The table lists the elastic constant C12, density, Poisson's ratio and elastic constant C13 of 12 crystals that contain arsenic. All values were calculated with PET-MAD-S 1.6 in UPET. The calculations do not establish that each crystal can be made. Some of the crystals exist only on paper.

| crystal | structure | C12 (GPa) | density (g/cm³) | Poisson's ratio | C13 (GPa) |
|---|---|---|---|---|---|
| Al5As3P2 | R3m | 43.99 | 3.19 | 0.253 | 35 |
| Al4As3P | R3m | 43.19 | 3.38 | 0.255 | 34 |
| Al5As4P | R3m | 42.65 | 3.45 | 0.255 | 34 |
| Al4Sb3As | P-4m2 | 21.51 | 4.09 | 0.260 | 41 |
| LiAs | P4/mmm | 36.52 | 4.23 | 0.379 | 30 |
| Al2Ga2InAs5 | R3m | 38.78 | 4.73 | 0.258 | 31 |
| AlGa2As2N | P3m1 | 68.68 | 4.96 | 0.295 | 49 |
| In5As4P | R3m | 40.59 | 5.39 | 0.312 | 35 |
| Ga3InSb2As2 | P3m1 | 33.80 | 5.46 | 0.266 | 27 |
| GaInBiAs | P-4m2 | 24.75 | 6.45 | 0.278 | 36 |
| Sr2Ag2PbAs | P-6m2 | 50.60 | 6.75 | 0.277 | 23 |
| SrPd2AsP | I4mm | 40.70 | 7.18 | 0.298 | 66 |

No clear trend links the Poisson's ratio to the elastic constant C13 here. Of all crystals listed, SrPd2AsP has the highest elastic constant C13 (66 GPa). Sr2Ag2PbAs has the lowest elastic constant C13 (23 GPa).